### Computed formation energy, volume per atom and density in crystals that contain carbon

Below are 15 crystals that contain carbon. Their formation energy, volume per atom and density come from PBE calculations run in CP2K 2026.2. Mean atomic masses are given for comparison. They follow from the formula and are not an output of the calculations.

```
crystal     structure  mean atomic mass (u)  formation energy (eV/atom)  volume per atom (Å³)  density (g/cm³)
TiNbC2         P4/mmm                    41                     -0.7744                 10.73            6.378
TiNb2C3          Immm                    45                     -0.7233                 11.00            6.785
Cr6Cu2CN        Fm-3m                    47                      0.0971                 11.04            6.997
TaNbC2           C2/m                    74                     -0.6636                 11.24           11.000
Hf5C2N3          R-3m                    96                     -1.6107                 11.95           13.314
ZrTaC2           Pmm2                    74                     -0.2096                 12.45            9.877
TaCrWC           P3m1                   107                      0.0229                 13.13           13.555
TaNbMo2C2        P3m1                    82                     -0.3905                 13.36           10.148
Sn3C5           P-43m                    52                      1.2532                 13.42            6.436
Sc3InC          Pm-3m                    52                     -0.7173                 18.83            4.615
Si5C2            Imma                    23                      0.3109                 19.05            2.048
Si4Ge5Sn2C         Cm                    60                      0.2162                 22.20            4.519
Si3Pb5C2           Cm                   114                      0.4531                 24.41            7.784
GePb5C2           R3m                   142                      0.8327                 26.22            8.966
Rb2PdC2         P-3m1                    60                     -0.0023                 27.54            3.635
```

The density is highest for TaCrWC (13.555 g/cm³) and lowest for Si5C2 (2.048 g/cm³). The mean atomic mass and the density tend to go together. A higher mean atomic mass usually comes with a higher density. This does not hold for Rb2PdC2 against TiNb2C3. With 60 u its mean atomic mass is higher than the 45 u of TiNb2C3, but its density is lower: 3.635 g/cm³ compared with 6.785 g/cm³. Compared with TiNb2C3, the crystal Rb2PdC2 is less dense despite its heavier atoms. The explanation lies in the volume per atom, 27.54 Å³ for Rb2PdC2 and 11.00 Å³ for TiNb2C3. Density divides the mean atomic mass by this volume, so the roomier packing gives the lower value. The mean density is 11.145 g/cm³ for the 4 crystals that contain tantalum and 6.498 g/cm³ for those that do not.